# Calculated maximum shift of a host atom and outward shift of the neighbours for barium vacancies in crystals that contain oxygen

For 10 barium vacancies in crystals that contain oxygen, the maximum shift of a host atom and outward shift of the neighbours below were calculated with SevenNet-l3i5 in SevenNet 0.13.0.

| crystal | crystal structure | defect | max. shift of a host atom (Å) | mean outward shift of neighbours (Å) |
|---|---|---|---|---|
| Ba2NbFeO6 | Amm2 | Ba vacancy, cell of 29 atoms | 0.275 | 0.04 |
| Ba2SnPbO6 | C2/m | Ba vacancy, cell of 29 atoms | 0.250 | 0.14 |
| Ba2TiPbO6 | P4mm | Ba vacancy, cell of 29 atoms | 0.204 | 0.11 |
| BaO | rock salt | Ba vacancy, cell of 31 atoms | 0.200 | 0.20 |
| BaTiO3 | P4mm | Ba vacancy, −2.4% biaxial strain in the (001) plane, cell of 29 atoms | 0.181 | 0.05 |
| Ba2SrTi3O9 | Pm | Ba vacancy (site 1 of 2), cell of 29 atoms | 0.146 | 0.02 |
| BaZrO3 | cubic perovskite | Ba vacancy, cell of 39 atoms | 0.127 | 0.13 |
| Ba2ScTaO6 | P4/mmm | Ba vacancy, cell of 29 atoms | 0.117 | 0.07 |
| Ba2TiSnO6 | Amm2 | Ba vacancy, cell of 29 atoms | 0.113 | 0.07 |
| BaSrHfTiO6 | F-43m | Ba vacancy, cell of 39 atoms | 0.077 | 0.06 |

Across these entries, outward shift of the neighbours and maximum shift of a host atom vary without a clear connection.